# The gap between filled and empty levels and maximum atomic spin moment of iron-doped crystals from calculation

Below are the gap between filled and empty levels and maximum atomic spin moment of 11 iron-doped crystals. They were calculated, not measured. The method was HSE06, and the program was VASP. The crystal structures had been relaxed with r2SCAN before these calculations.

```json
[
  {"crystal": "CdS", "crystal structure": "zinc blende", "defect": "Fe-doped, cell of 32 atoms", "gap between filled and empty levels (eV)": 1.108, "max. spin moment of an atom (μB)": 3.55},
  {"crystal": "GaInP2", "crystal structure": "Cm", "defect": "Fe-doped, cell of 32 atoms", "gap between filled and empty levels (eV)": 1.409, "max. spin moment of an atom (μB)": 3.71},
  {"crystal": "MnF2", "crystal structure": "P4_2/mnm", "defect": "Fe-doped, cell of 24 atoms", "gap between filled and empty levels (eV)": 3.589, "max. spin moment of an atom (μB)": 4.64},
  {"crystal": "Si3GeO8", "crystal structure": "Immm", "defect": "Fe-doped, cell of 36 atoms", "gap between filled and empty levels (eV)": 2.098, "max. spin moment of an atom (μB)": 1.85},
  {"crystal": "GeO2", "crystal structure": "P4_12_12", "defect": "Fe-doped, cell of 24 atoms", "gap between filled and empty levels (eV)": 2.414, "max. spin moment of an atom (μB)": 3.39},
  {"crystal": "SiO2", "crystal structure": "P6_322", "defect": "Fe-doped, cell of 36 atoms", "gap between filled and empty levels (eV)": 1.161, "max. spin moment of an atom (μB)": 3.61},
  {"crystal": "MgAl2O4", "crystal structure": "Cmcm", "defect": "Fe-doped, cell of 42 atoms", "gap between filled and empty levels (eV)": 3.942, "max. spin moment of an atom (μB)": 3.67},
  {"crystal": "Zn3Hg2Se5", "crystal structure": "R3m", "defect": "Fe-doped, cell of 30 atoms", "gap between filled and empty levels (eV)": 0.747, "max. spin moment of an atom (μB)": 3.55},
  {"crystal": "WO3", "crystal structure": "P4/ncc", "defect": "Fe-doped, cell of 32 atoms", "gap between filled and empty levels (eV)": 0.000, "max. spin moment of an atom (μB)": 2.08},
  {"crystal": "AlGa2As3", "crystal structure": "P3m1", "defect": "Fe-doped, cell of 24 atoms", "gap between filled and empty levels (eV)": 0.870, "max. spin moment of an atom (μB)": 3.75},
  {"crystal": "LiNbO3", "crystal structure": "R3c", "defect": "Fe-doped, cell of 40 atoms", "gap between filled and empty levels (eV)": 0.000, "max. spin moment of an atom (μB)": 3.68}
]
```

The maximum atomic spin moment ranges from 1.85 μB for Fe-doped Si3GeO8 to 4.64 μB for Fe-doped MnF2. Sorting the crystals by gap between filled and empty levels does not put them in any clear order of maximum atomic spin moment.